Point defects in crystals that contain oxygen compared by maximum atomic spin moment and gap between filled and empty levels

The table below lists the maximum atomic spin moment and gap between filled and empty levels of 7 point defects in crystals that contain oxygen, all calculated with HSE06+D4 in the unnamed plane-wave code. Before these calculations, each structure was relaxed with another method, PBE.

```
crystal	crystal structure	defect	max. spin moment of an atom (μB)	gap between filled and empty levels (eV)
GaInO3	R-3	N-doped, cell of 40 atoms	0.630	2.4
Zn3CdO4	Cm	Cd vacancy (site 2 of 2), cell of 31 atoms	0.601	0.2
La2O3	P-3m1	5.56% P	0.505	0.0
Mg3Zn2O5	R-3m	Zn vacancy, cell of 39 atoms	0.290	0.0
MgZn3O4	Cm	Cu-doped, cell of 32 atoms	0.776	2.6
Na6CuAuO4	Cmmm	Cu vacancy, cell of 47 atoms	0.488	0.7
Mg2SiO4	spinel	Si vacancy, cell of 55 atoms	0.748	1.7
```

Crystals with a larger gap between filled and empty levels tend to have a larger maximum atomic spin moment as well. Compare N-doped GaInO3 and the Si vacancy in Mg2SiO4: the gap between filled and empty levels is larger for N-doped GaInO3 (2.4 eV, against 1.7 eV), while the maximum atomic spin moment is smaller (0.630 μB, against 0.748 μB).